## Selected crystals of space group Pmmm and their calculated volume per atom, density of states near the Fermi level and density

This table gives calculated values of the volume per atom, density of states near the Fermi level and density for 13 crystals of space group Pmmm. The calculations used r2SCAN and were carried out in the unnamed code. The mean atomic mass requires no calculation of the crystal, since it is fixed by the chemical formula.

| crystal | volume per atom (Å³) | DOS within 0.2 eV of the Fermi level (states/eV per atom) | density (g/cm³) | mean atomic mass (u) |
|---|---|---|---|---|
| Na3InO2 | 17.0 | 0.21 | 3.51 | 36.0 |
| ZrTi3Si4 | 15.3 | 0.50 | 4.71 | 43.4 |
| Cu2SiP2 | 15.2 | 0.37 | 4.76 | 43.4 |
| NbV3Si4 | 13.5 | 0.63 | 5.51 | 44.8 |
| Zr3NbSi4 | 17.9 | 0.41 | 5.55 | 59.9 |
| Al5Ir | 14.9 | 0.35 | 6.08 | 54.5 |
| HfTi2NbSi4 | 15.6 | 0.54 | 6.40 | 59.9 |
| AlCu3 | 12.1 | 0.27 | 7.44 | 54.4 |
| Ta3NbSi4 | 15.7 | 0.37 | 9.90 | 93.5 |
| NiAuPd4Sn2 | 15.9 | 0.46 | 12.02 | 114.8 |
| TiTa3C4 | 10.9 | 0.32 | 12.18 | 79.8 |
| NbW2Mo | 16.3 | 0.39 | 14.20 | 139.1 |
| PtRu3 | 13.9 | 1.01 | 14.83 | 124.6 |

Among the crystals in the table, PtRu3 has the highest density, at 14.83 g/cm³, and Na3InO2 has the lowest density, at 3.51 g/cm³. Crystals with a higher density generally have a higher mean atomic mass as well, although the relation is not strict.

One deviation concerns AlCu3 and Zr3NbSi4. The density is higher for AlCu3, at 7.44 g/cm³ against 5.55 g/cm³, but the mean atomic mass of AlCu3, 54.4 u, is lower than that of Zr3NbSi4, 59.9 u. The volume per atom of Zr3NbSi4 is 17.9 Å³, whereas that of AlCu3 is 12.1 Å³. Because density is the mean atomic mass divided by this volume, the more spacious arrangement of Zr3NbSi4 makes it the less dense crystal even though its atoms are heavier. On average, the density is 6.14 g/cm³ for the 6 crystals that contain silicon and 10.04 g/cm³ for the others.